This table holds calculated values, not measured ones: the maximum zone-centre phonon frequency without LO shift, mean nearest-neighbour distance and density of states near the Fermi level of 10 crystals that contain germanium, obtained with WC in SIESTA.

```
crystal       structure  max. phonon at Γ, no LO shift (cm⁻¹)  mean nearest-neighbour distance (Å)  DOS within 0.2 eV of the Fermi level (states/eV per atom)
NiRuGe2          P4/mmm                                 269.7                                 2.57                                                        0.5
Nb4GeC3           P-43m                                 655.5                                 2.15                                                        0.5
NaGe2         CdI2 type                                 240.7                                 2.71                                                        0.5
Ta4GeC3           P-43m                                 698.3                                 2.15                                                        0.4
GePb2C              R3m                                 435.4                                 2.44                                                        0.3
SiGe2C             Pmm2                                 760.7                                 2.08                                                        0.2
Zn2Ge      antifluorite                                 168.1                                 2.57                                                        0.2
HgGeH6            Fm-3m                                1475.7                                 1.76                                                        0.1
Si2GeSn            P3m1                                 436.2                                 2.47                                                        0.1
Ge4TeSe2S          Pmm2                                 227.2                                 2.69                                                        0.0
```

The maximum zone-centre phonon frequency without LO shift ranges from 168.1 cm⁻¹ for Zn2Ge to 1475.7 cm⁻¹ for HgGeH6. As a tendency, the mean nearest-neighbour distance falls as the maximum zone-centre phonon frequency without LO shift rises in this table. The tendency does not hold for NaGe2 and Zn2Ge. The maximum zone-centre phonon frequency without LO shift of NaGe2 is 240.7 cm⁻¹ and that of Zn2Ge is 168.1 cm⁻¹, but the mean nearest-neighbour distance of NaGe2, 2.71 Å, is larger than the 2.57 Å of Zn2Ge.